## Table of mean nearest-neighbour distance and surface energy: films with (110) faces

Calculated values of mean nearest-neighbour distance and surface energy follow for 9 films with (110) faces. Method: PET-OMat-S. Program: UPET 0.3.1.

| crystal | crystal structure | film | mean nearest-neighbour distance (Å) | surface energy (J/m²) |
|---|---|---|---|---|
| HfPdBi(110) | I4mm | 11.9 Å | 2.805 | 0.91 |
| Ta8Co(110) | I4/mmm | 6.8 Å | 2.757 | 2.46 |
| Li3Sb(110) | Fm-3m | 18.5 Å | 2.756 | 0.54 |
| Al4W(110) | I4/m | 13.9 Å | 2.657 | 1.60 |
| Si(110) | I4_1/amd | 8.5 Å | 2.452 | 1.07 |
| CoSi(110) | CsCl type | 17.7 Å | 2.375 | 0.82 |
| CoGe(110) | C2/m | 10.7 Å | 2.362 | 1.45 |
| CoCuAs4(110) | P-1 | 11.6 Å | 2.358 | 0.28 |
| AlN(110) | zinc blende | 4.6 Å | 1.833 | 2.35 |

No clear pattern links the mean nearest-neighbour distance to the surface energy among these crystals. The surface energy ranges from 0.28 J/m² for CoCuAs4(110) to 2.46 J/m² for Ta8Co(110).